Data brief: band gap, lattice parameter c and density of crystals of space group P-31c

This brief covers 12 crystals of space group P-31c. Their band gap, lattice parameter c and density were calculated with PBE, run in VASP 6.6.1.

```
crystal,band gap (eV),c (Å),density (g/cm³)
Ag5HgSbO6,0.000,12.4750,8.12
Au5HgSbO6,0.000,12.3760,11.74
K2TaNbO6,3.783,12.1751,4.70
Cu5HgSbO6,0.000,11.4244,7.37
BaLiGaF6,6.164,11.1809,3.97
SrLiAlF6,7.318,10.3618,3.28
CaLiInF6,5.412,10.0047,3.66
CaLiGaF6,6.360,9.8908,3.36
CaLiAlF6,7.656,9.7590,2.87
Li2MnF6,2.454,9.0159,3.11
LiZnAlF6,5.642,8.9235,3.74
LiMgAlF6,7.567,8.8538,3.11
```

On the whole, the density rises with the lattice parameter c. Compare SrLiAlF6 with LiZnAlF6: the lattice parameter c is 10.3618 Å against 8.9235 Å, so larger for SrLiAlF6, while the density of SrLiAlF6 is lower, 3.28 g/cm³ against 3.74 g/cm³.

Of all the entries, Ag5HgSbO6 has the largest lattice parameter c, at 12.4750 Å. The smallest lattice parameter c, 8.8538 Å, is found for LiMgAlF6. The lattice parameter c is almost equal for Ag5HgSbO6 and Au5HgSbO6, at 12.4750 Å and 12.3760 Å, yet their density differs clearly, 8.12 g/cm³ against 11.74 g/cm³. The lattice parameter c shows no steady trend down the group: Cu5HgSbO6 11.4244 Å, Ag5HgSbO6 12.4750 Å, Au5HgSbO6 12.3760 Å. Measured band gaps are usually larger than those calculated with PBE.